Point defects in crystals that contain carbon: calculated change in volume per atom, distance to the site's neighbours and substitution energy

We calculate the change in volume per atom, distance to the site's neighbours and substitution energy of 9 point defects in crystals that contain carbon with PET-MAD-S 1.6, using UPET, and collect the results in the table below.

```
crystal    crystal structure                                                                defect  change in volume (%)  mean distance to neighbours (Å)  substitution energy (eV)
TaSiC2                P6_3mc                                            Bi-doped, cell of 32 atoms                  3.97                           2.2689                       4.3
TaNbC                   C2/m  N-doped, +1.5% biaxial strain in the (11-20) plane, cell of 24 atoms                 -0.17                           2.2001                      -0.9
TaNb3C4                P-6m2                                            Sb-doped, cell of 32 atoms                  1.23                           2.1972                       5.9
Ti2CN                 P4/mmm                                             B-doped, cell of 32 atoms                  0.60                           2.1705                       1.0
ZrWCO                    R3m                                            Ti-doped, cell of 28 atoms                 -2.47                           2.1695                      -0.2
Ta2NbSiC2               I4mm                                            Ti-doped, cell of 30 atoms                 -0.50                           2.1548                      -0.7
VC                 rock salt                                             N-doped, cell of 32 atoms                 -0.10                           2.1282                      -1.2
SnC                   P6_3mc                                            Ga-doped, cell of 32 atoms                 -1.19                           2.0909                       0.1
Si7C                   P-43m                                            Li-doped, cell of 32 atoms                 -0.87                           1.9877                       0.8
```

You can see a tendency for the change in volume per atom to be larger where the distance to the site's neighbours is larger. N-doped TaNbC does not fit this tendency: its distance to the site's neighbours is larger than that of B-doped Ti2CN (2.2001 Å against 2.1705 Å), yet its change in volume per atom is smaller, -0.17 % against 0.60 %. Each defect carries no charge. Atoms that enter or leave the crystal come from or go to the pure elements.